Below are substitution energy, distance to the site's neighbours and density of states near the Fermi level of 10 point defects in crystals that contain tungsten. All values come from r2SCAN+rVV10 calculations run in the unnamed code.

\begin{tabular}{lrrrrr}
\hline
crystal & crystal structure & defect & substitution energy (eV) & mean distance to neighbours (Å) & DOS within 0.4 eV of the Fermi level (states/eV per atom) \\
\hline
Nb2W & P-3m1 & V-doped, +1\% biaxial strain in the (0001) plane, cell of 27 atoms & 0.37 & 2.807 & 0.91 \\
Rh3W & P6\_3/mmc & Mo-doped, cell of 24 atoms & 0.07 & 2.701 & 0.69 \\
Ir3W & P6\_3/mmc & Co-doped, cell of 24 atoms & 0.70 & 2.692 & 0.56 \\
W2C & P-31m & Mo-doped, cell of 27 atoms & -0.24 & 2.111 & 0.53 \\
WN & WC type & Se-doped, cell of 36 atoms & 4.38 & 2.416 & 0.48 \\
Zr2TiWTe8 & P-1 & Ta-doped, cell of 36 atoms & 1.70 & 2.823 & 0.47 \\
TaW3Te4Se4 & P3m1 & Br-doped, cell of 36 atoms & 0.61 & 2.621 & 0.36 \\
TaWO4 & P-42\_1m & N-doped, cell of 24 atoms & 2.96 & 2.003 & 0.34 \\
WSi2 & I4/mmm & Li-doped, cell of 27 atoms & 1.28 & 2.619 & 0.27 \\
NbWS4 & P-6m2 & Sb-doped, cell of 24 atoms & 5.11 & 2.587 & 0.22 \\
\hline
\end{tabular}

The substitution energy is highest for Sb-doped NbWS4 and lowest for Mo-doped W2C, at 5.11 eV and -0.24 eV. Where the density of states near the Fermi level is higher, the substitution energy is lower in most cases. The comparison between Se-doped WN and Li-doped WSi2 breaks the pattern. The density of states near the Fermi level is 0.48 states/eV per atom for Se-doped WN and 0.27 states/eV per atom for Li-doped WSi2, but the substitution energy of Se-doped WN, 4.38 eV, is higher than the 1.28 eV found for Li-doped WSi2. The defect energies assume neutral defects and atoms exchanged with the pure elements.